Calculated band gaps for crystals that contain arsenic

Here are calculated values for 13 crystals that contain arsenic, covering band gaps, obtained with HSEsol using VASP. The crystal structures were relaxed beforehand with r2SCAN. The mean atomic mass is included for reference and follows from the formula, not from any calculation.

\begin{tabular}{lrrr}
\hline
crystal & structure & mean atomic mass (u) & band gap (eV) \\
\hline
Al6AsP5 & Cm & 33 & 2.09 \\
SiSbAsO7 & P6\_3 & 34 & 4.14 \\
NaBeAs & P6\_3/mmc & 36 & 2.01 \\
Si2Sb3AsO14 & P3 & 36 & 3.68 \\
Al2AsP & Pm & 40 & 1.96 \\
Al4As3P & P-43m & 45 & 1.95 \\
Al6As5P & Pm & 47 & 1.94 \\
Al6Sb2AsP3 & Pm & 48 & 1.29 \\
Sc2AsP & P4/mmm & 49 & 0.00 \\
Al2InAs2P & P3m1 & 58 & 2.06 \\
Cu3As2 & Pn-3m & 68 & 0.00 \\
GaIn3As4 & P-43m & 89 & 0.43 \\
Tl3AsSe3 & R3m & 132 & 1.22 \\
\hline
\end{tabular}

There is a general tendency for the mean atomic mass to be lower where the band gap is larger, with some exceptions. One pair that goes against the trend is Al2InAs2P and Al4As3P. The band gap is 2.06 eV for Al2InAs2P and 1.95 eV for Al4As3P, while the mean atomic mass is 58 u and 45 u, so the mean atomic mass of Al2InAs2P is higher despite its larger band gap. Taking only the 3 crystals that contain antimony, the average band gap is 3.04 eV, compared with 1.37 eV for those that do not.